The rows hold 9 crystals with the cubic perovskite structure. Their bulk modulus, density and effective electron mass are calculated values, obtained with LAK in VASP 6.6.1. The mean atomic masses need no calculation. The formulas fix them.

```
crystal,bulk modulus (GPa),density (g/cm³),mean atomic mass (u),electron mass (mₑ)
SrTiO3,178.8,4.971,36.70,0.65
SrZrO3,163.0,5.174,45.37,0.53
SrSnO3,167.6,6.219,50.87,0.24
KTaO3,206.7,6.888,53.61,0.44
BaSnO3,156.9,6.981,60.81,0.20
SrHfO3,176.8,7.417,62.82,0.50
KPbCl3,24.0,3.170,70.53,0.31
SrHfS3,82.5,4.859,72.46,0.29
SrHfSe3,67.1,5.826,100.60,0.25
```

Crystals with a higher bulk modulus tend to have a lower mean atomic mass. One exception is KTaO3. Its bulk modulus is higher than that of SrZrO3, 206.7 GPa against 163.0 GPa. Yet its mean atomic mass is higher, 53.61 u against 45.37 u. Down one group of the periodic table: SrTiO3 178.8 GPa, SrZrO3 163.0 GPa, SrHfO3 176.8 GPa. The bulk modulus does not change in one direction throughout. Compare SrTiO3 (bulk modulus 178.8 GPa, mean atomic mass 36.70 u) with SrHfO3 (bulk modulus 176.8 GPa, mean atomic mass 62.82 u). The bulk modulus is nearly equal, the mean atomic mass is not.